The volume per atom and density of 11 crystals of three elements were computed in MACE 0.3.16 at the MACE-MPA-0 level and are listed here. Of the quantities shown, the mean atomic mass is the one set by the formula alone.

| crystal | mean atomic mass (u) | volume per atom (Å³) | density (g/cm³) |
|---|---|---|---|
| RbKCl2 (P4/mmm) | 48.87 | 35.1 | 2.3 |
| Ga3As2N (I-4m2) | 62.17 | 19.1 | 5.4 |
| Mg3B2S6 (Pnnm) | 26.08 | 18.4 | 2.4 |
| Li2InAg (F-43m) | 59.14 | 18.1 | 5.4 |
| HfSi2O6 (C2) | 36.74 | 16.4 | 3.7 |
| NbCrGe (P-62m) | 72.51 | 14.9 | 8.1 |
| ScNbO4 (Cmc2_1) | 33.64 | 13.2 | 4.2 |
| FeCoSi4 (P4/mmm) | 37.85 | 13.0 | 4.8 |
| Si4GeC3 (Amm2) | 27.63 | 12.9 | 3.6 |
| NiCu2Pt (I4/mmm) | 95.22 | 12.7 | 12.4 |
| MnCo2Ni5 (Cmmm) | 58.28 | 11.2 | 8.7 |

The density ranges from 2.3 g/cm³ for RbKCl2 to 12.4 g/cm³ for NiCu2Pt. In most pairs, the crystal with the higher mean atomic mass also has the higher density. The tendency fails for RbKCl2 and ScNbO4. Although RbKCl2 has the higher mean atomic mass, 48.87 u against 33.64 u, its density of 2.3 g/cm³ is lower than the 4.2 g/cm³ of ScNbO4. Volume per atom explains why RbKCl2 is less dense than ScNbO4. It is 35.1 Å³ for RbKCl2 and 13.2 Å³ for ScNbO4. With density defined as mean atomic mass over volume per atom, this outweighs the heavier atoms of RbKCl2.